For this entry we calculated the lattice parameter a, band gap and static permittivity of 8 crystals with the rutile structure, using PBEsol as implemented in the unnamed plane-wave code. Keep in mind that the mean atomic mass is fixed by the formula and is not an output of the calculations.

```
crystal  mean atomic mass (u)  a (Å)  band gap (eV)  static relative permittivity
GeO2                     34.9  4.428           1.57                            14
CeO2                     57.4  5.076           2.12                            26
MgBr2                    61.4  6.345           3.10                            10
MgH2                      8.8  4.476           3.48                            11
MgCl2                    31.7  5.918           4.55                             8
SiO2                     20.0  4.195           5.35                            11
CaF2                     26.0  5.155           6.83                             7
MgF2                     20.8  4.639           6.89                             5
```

There is a rough trend in the table: a larger band gap mostly comes with a lower static permittivity. For SiO2 and MgBr2 the rule breaks down. The band gap is 5.35 eV for SiO2 and 3.10 eV for MgBr2, while the static permittivity is 11 for SiO2 and 10 for MgBr2, so the static permittivity of SiO2 is higher.